For 13 sheets that contain sulfur, the mean nearest-neighbour distance and energy above the bulk were computed at the LDA level with CP2K 2026.2. The results are collected in the table.

| crystal | form | mean nearest-neighbour distance (Å) | energy above the bulk (J/m²) |
|---|---|---|---|
| VS2 | 3 layers | 2.31 | 0.38 |
| VMoS4 | 3 layers | 2.33 | 0.43 |
| ZrPbS2F2 | 3 layers | 2.40 | 1.07 |
| Mo3Se2S4 | 2 layers | 2.41 | 0.29 |
| TiSeS | 4 layers | 2.42 | 0.31 |
| ZrMoS4 | 2 layers | 2.43 | 0.39 |
| SiSnTe2S2 | 2 layers | 2.49 | 0.22 |
| GaTlSeS | single layer | 2.50 | 0.19 |
| MoTeS | 4 layers | 2.50 | 0.54 |
| PbSnS2 | 2 layers | 2.59 | 0.47 |
| YBiSe2S | single layer | 2.75 | 0.28 |
| GeBi2Te2S2 | single layer | 2.84 | 0.32 |
| BiSbTe2S | 3 layers | 2.92 | 0.49 |

For these crystals, the mean nearest-neighbour distance cannot be judged from the energy above the bulk, as no clear trend is seen.